Calculated distance to the site's neighbours and change in volume per atom for point defects in crystals that contain selenium

The table lists 9 point defects in crystals that contain selenium with their distance to the site's neighbours and change in volume per atom, calculated with PBE in VASP 6.6.1.

| crystal | crystal structure | defect | mean distance to neighbours (Å) | change in volume (%) |
|---|---|---|---|---|
| HgPt2Se3 | P-3m1 | 16.7% Sb | 3.021 | 0.73 |
| SnPb4SeS4 | R3m | 8.33% Sb | 2.892 | −0.66 |
| ZnCdSeS | I2_12_12_1 | Br-doped, cell of 32 atoms | 2.812 | 3.11 |
| Y4MgZnSe8 | F-43m | As-doped, cell of 28 atoms | 2.801 | 0.06 |
| AgSnSe2 | R-3m | S-doped, cell of 28 atoms | 2.800 | −0.79 |
| Zn2CdSe3 | P3m1 | Bi-doped, cell of 24 atoms | 2.694 | 2.76 |
| Cu3AsSe4 | I-42m | 16.7% Zn | 2.500 | 2.41 |
| ZnAl2Se4 | Ama2 | 12.5% As | 2.482 | 1.28 |
| Al4Te2SeS | Pm | P-doped, cell of 32 atoms | 2.345 | 0.59 |

The distance to the site's neighbours ranges from 2.345 Å for P-doped Al4Te2SeS to 3.021 Å for HgPt2Se3 with 16.7% Sb. Sorting the crystals by distance to the site's neighbours gives no clear pattern in their change in volume per atom. Although the distance to the site's neighbours of Br-doped ZnCdSeS (2.812 Å) is close to that of S-doped AgSnSe2 (2.800 Å), their changes in volume per atom differ clearly: 3.11 % against −0.79 %.